Crystals of space group P-3m1: c-axis Drude plasma energy and basal-plane phonon-limited resistivity at 300 K

This table covers 9 crystals of space group P-3m1. Its columns hold the c-axis Drude plasma energy and basal-plane phonon-limited resistivity at 300 K, which we obtain from r2SCAN calculations in the unnamed plane-wave code.

| crystal | c-axis Drude plasma energy (eV) | basal-plane phonon-limited resistivity at 300 K (μΩ cm) |
|---|---|---|
| Y3Mg2In | 2.7 | 44.54 |
| Ti3C2 | 2.3 | 33.33 |
| Zr3C2 | 2.4 | 30.44 |
| AlCo2Si2 | 3.9 | 7.45 |
| Al2Ni | 6.5 | 6.58 |
| Al3NiCu2 | 6.4 | 6.08 |
| Al3Ni2 | 4.5 | 4.45 |
| TaW2 | 7.1 | 4.33 |
| Al3NiRu2 | 4.9 | 3.45 |

The basal-plane phonon-limited resistivity at 300 K and the c-axis Drude plasma energy mostly move in opposite directions in this table. Compare Al2Ni and Al3Ni2. The basal-plane phonon-limited resistivity at 300 K of Al2Ni is higher, 6.58 μΩ cm against 4.45 μΩ cm, but its c-axis Drude plasma energy is higher: 6.5 eV against 4.5 eV. We find the highest c-axis Drude plasma energy for TaW2, at 7.1 eV, and the lowest c-axis Drude plasma energy for Ti3C2, at 2.3 eV.